## Crystals that contain molybdenum, mean nearest-neighbour distance, density of states near the Fermi level and density

For 17 crystals that contain molybdenum I computed the mean nearest-neighbour distance, density of states near the Fermi level and density using LAK as implemented in VASP 6.6.1. The values are collected below.

| crystal | mean nearest-neighbour distance (Å) | DOS within 0.2 eV of the Fermi level (states/eV per atom) | density (g/cm³) |
|---|---|---|---|
| TiAlMo (half-Heusler) | 2.67 | 1.48 | 4.8 |
| Al5Mo3 (P4/mmm) | 2.71 | 0.57 | 5.7 |
| Ti2MoN3 (I4/mmm) | 2.13 | 0.52 | 6.5 |
| Ti2NiMo (Heusler) | 2.70 | 0.47 | 6.9 |
| V3MoN4 (P-6m2) | 2.10 | 0.32 | 6.9 |
| CrMoC2 (P-3m1) | 2.11 | 0.44 | 7.4 |
| ZrMoN2 (P6_3/mmc) | 2.21 | 0.23 | 7.9 |
| VMo2N3 (R32) | 2.15 | 0.54 | 8.0 |
| Mo2N (P-31m) | 2.09 | 0.61 | 9.0 |
| GaMo3 (Pm-3n) | 2.58 | 0.46 | 9.4 |
| Mo3Ge (Pm-3n) | 2.57 | 0.50 | 9.6 |
| NbRuMo2 (F-43m) | 2.77 | 0.88 | 9.7 |
| WMo3N2 (Imm2) | 2.14 | 0.52 | 11.1 |
| WMo5 (C2/m) | 2.76 | 0.49 | 11.3 |
| Co2WMo (Cmmm) | 2.66 | 0.57 | 12.4 |
| W4MoN5 (P-6m2) | 2.19 | 0.53 | 14.4 |
| W2Mo (Fmmm) | 2.75 | 0.40 | 15.8 |

In this set the density is lowest for TiAlMo (4.8 g/cm³) and highest for W2Mo (15.8 g/cm³). The mean nearest-neighbour distance and the density appear unrelated here. A similar mean nearest-neighbour distance does not mean a similar density here: Ti2MoN3 has 2.13 Å and 6.5 g/cm³, WMo3N2 has 2.14 Å and 11.1 g/cm³. The 5 crystals that contain tungsten have a mean density of 13.0 g/cm³, the others one of 7.7 g/cm³.